## Computed change in volume per atom and distance to the site's neighbours across point defects in crystals that contain tin

Below are 10 point defects in crystals that contain tin. For each, the table gives change in volume per atom and distance to the site's neighbours, calculated with PBE in VASP.

```
crystal	crystal structure	defect	change in volume (%)	mean distance to neighbours (Å)
SiSn	Imm2	6.67% Bi, −1.2% biaxial strain in the (001) plane	0.89	2.83
Sn3N4	Fd-3m	Sb-doped, cell of 28 atoms	1.25	2.14
SnSe2	I4_1/amd	Al-doped, cell of 24 atoms	-2.96	2.61
Si6SnC	R3m	Al-doped, cell of 32 atoms	4.31	2.54
Si3Ge4Sn	Pmm2	6.25% As	0.74	2.58
GeSnO4	I4_1md	25% Sb	1.59	2.05
Si4Sn3	R3m	16.7% Al	-3.11	2.49
SnO2	rutile	12.5% F, +3% biaxial strain in the (001) plane	3.33	2.27
Si2Ge2SnC	P3m1	25% Ga	-2.71	2.01
Si3Ge7Sn2	P3m1	16.7% In	-0.18	2.61
```

Distance to the site's neighbours spans from 2.01 Å for Si2Ge2SnC with 25% Ga to 2.83 Å for SiSn with 6.67% Bi. So SiSn with 6.67% Bi has the largest distance to the site's neighbours and Si2Ge2SnC with 25% Ga the smallest distance to the site's neighbours. Knowing the change in volume per atom of a crystal here does not help predict its distance to the site's neighbours. A mean distance to the site's neighbours of 2.51 Å holds for the 6 crystals that contain silicon. The remaining crystals average 2.27 Å.